Calculated values of electron affinity, ionisation energy and band gap for films with (010) faces

The electron affinity, ionisation energy and band gap of 8 films with (010) faces were computed at the HSE06@PBE level with GPAW. The table below gives the results. The crystal structures had been relaxed with PBE before these calculations.

| crystal | crystal structure | film | electron affinity (eV) | ionisation energy (eV) | band gap (eV) |
|---|---|---|---|---|---|
| Si2Sn(010) | Imm2 | 18.6 Å, H-capped | 3.689 | 4.71 | 1.025 |
| GeSnN2(010) | Ima2 | 11.7 Å | 3.546 | 4.80 | 1.251 |
| Al6As5P(010) | Cm | 12.1 Å | 4.057 | 5.78 | 1.721 |
| Cd4Te3Se(010) | Cm | 6.9 Å | 3.674 | 6.00 | 2.322 |
| Ag2GeS3(010) | Cmc2_1 | 3.5 Å | 3.652 | 6.27 | 2.620 |
| AlGa2N3(010) | Imm2 | 9.5 Å | 3.569 | 6.75 | 3.184 |
| MgBe3O4(010) | Cm | 5.7 Å | 1.686 | 7.43 | 5.744 |
| BaCl2(010) | Pnma | 9.4 Å | 1.517 | 7.86 | 6.338 |

Across the table, the electron affinity ranged from 1.517 eV for BaCl2(010) to 4.057 eV for Al6As5P(010). Crystals with a larger electron affinity mostly had a lower ionisation energy. Cd4Te3Se(010) (electron affinity 3.674 eV, ionisation energy 6.00 eV) and GeSnN2(010) (electron affinity 3.546 eV, ionisation energy 4.80 eV) did not fit: the crystal with the larger electron affinity had the higher ionisation energy. GeSnN2(010) and AlGa2N3(010) had nearly the same electron affinity (3.546 eV and 3.569 eV) but clearly different ionisation energies (4.80 eV and 6.75 eV).